# Calculated defect formation energy, maximum shift of a host atom and outward shift of the neighbours for point defects in crystals that contain tellurium

This table lists the defect formation energy, maximum shift of a host atom and outward shift of the neighbours of 6 point defects in crystals that contain tellurium. All values were calculated with PBEsol in Quantum ESPRESSO.

```
crystal     crystal structure                                       defect  defect formation energy (eV)  max. shift of a host atom (Å)  mean outward shift of neighbours (Å)
Zn2TeS                    R3m                 Te vacancy, cell of 27 atoms                           1.8                            0.8                                 −0.39
CdTe                 wurtzite                 Te vacancy, cell of 35 atoms                           1.7                            1.3                                 −0.36
Hg6Te5Se                 P3m1   Hg vacancy (site 2 of 6), cell of 35 atoms                           1.4                            0.3                                 −0.31
Sc2GeTe3Se                  –          Ge vacancy, sheet, cell of 27 atoms                           1.6                            0.2                                 −0.12
Sn2PbTe2Se               P3m1  Sn vacancy (next to 6 Te), cell of 23 atoms                           1.0                            0.2                                 −0.07
GeSn3Te4                  R3m                 Ge vacancy, cell of 31 atoms                           0.5                            0.3                                  0.26
```

- The outward shift of the neighbours and the defect formation energy mostly move in opposite directions here. Where the outward shift of the neighbours is larger, the defect formation energy is usually lower.
- The tendency does not always hold. For the Ge vacancy in Sc2GeTe3Se the outward shift of the neighbours is −0.12 Å, for the Hg vacancy in Hg6Te5Se it is −0.31 Å. The defect formation energy of the Ge vacancy in Sc2GeTe3Se is 1.6 eV, which is higher than the 1.4 eV of the Hg vacancy in Hg6Te5Se.
- The Ge vacancy in GeSn3Te4 has the largest outward shift of the neighbours in the table, at 0.26 Å. The Te vacancy in Zn2TeS has the smallest outward shift of the neighbours, at −0.39 Å.